# Notes on ionisation energy, minimum direct gap, electron affinity and surface energy in films with (10-10) faces

Calculated ionisation energy, minimum direct gap, electron affinity and surface energy for 10 films with (10-10) faces (PBEsol, the unnamed code).

| crystal | crystal structure | film | ionisation energy (eV) | minimum direct gap (eV) | electron affinity (eV) | surface energy (J/m²) |
|---|---|---|---|---|---|---|
| SrCa2F6(10-10) | P-3m1 | 10.2 Å | 7.256 | 5.992 | 1.34 | 0.72 |
| Ca2PbF6(10-10) | P-3m1 | 13.7 Å | 6.593 | 4.858 | 1.86 | 0.59 |
| LiAgCl2(10-10) | R-3m | 7.5 Å | 6.381 | 2.267 | 4.13 | 0.25 |
| Mg3Zn2CdO6(10-10) | P31m | 10.0 Å | 5.935 | 1.760 | 4.18 | 1.19 |
| AlP(10-10) | wurtzite | 6.7 Å | 5.780 | 2.044 | 4.04 | 0.86 |
| Zn2CdHg3Se3S3(10-10) | P31m | 18.5 Å | 5.564 | 0.678 | 4.89 | 0.26 |
| MgCdO2(10-10) | R-3m | 3.6 Å | 4.990 | 0.522 | 4.47 | 1.44 |
| GaAs(10-10) | wurtzite | 13.8 Å | 4.867 | 0.843 | 4.02 | 0.59 |
| K2HfSb2S6(10-10) | P-3 | 11.7 Å | 4.071 | 1.452 | 2.62 | 0.38 |
| Mg3N2(10-10) | P6_3/mmc | 12.0 Å | 3.429 | 0.314 | 3.12 | 1.37 |

Most crystals with a larger minimum direct gap have a higher ionisation energy too, but the trend is not strict. Compare K2HfSb2S6(10-10) with Zn2CdHg3Se3S3(10-10): K2HfSb2S6(10-10) has the larger minimum direct gap (1.452 eV against 0.678 eV) but the lower ionisation energy (4.071 eV against 5.564 eV).